The values in the table were not taken from experiment but calculated with PET-OMat-S in UPET: they gave the elastic constant C13 and Young's modulus of 9 crystals of three elements.

| crystal | structure | C13 (GPa) | Young's modulus (GPa) |
|---|---|---|---|
| Li2GeN2 | I4/mmm | 33 | 39.4 |
| NaTiAs | P4/nmm | 26 | 51.9 |
| Al2Co2Cu | R3m | 80 | 146.3 |
| MnAs2O6 | P-31m | 57 | 167.5 |
| Co4NiSi10 | R-3m | 117 | 174.6 |
| VFeO3 | R32 | 128 | 180.2 |
| HfSiS | P4/nmm | 73 | 226.5 |
| Ti3NbCo8 | P-4m2 | 130 | 252.4 |
| Sc5VN6 | P-3m1 | 89 | 372.7 |

Reading down the column, we found the highest elastic constant C13 for Ti3NbCo8 (130 GPa) and the lowest elastic constant C13 for NaTiAs (26 GPa). The table showed a tendency for the Young's modulus to be higher in crystals whose elastic constant C13 was higher.

One exception was Co4NiSi10. Its elastic constant C13 of 117 GPa was higher than the 73 GPa of HfSiS, but its Young's modulus of 174.6 GPa was lower than the 226.5 GPa of HfSiS. The 3 crystals that contain cobalt had a mean elastic constant C13 of 109 GPa, against 68 GPa for the rest.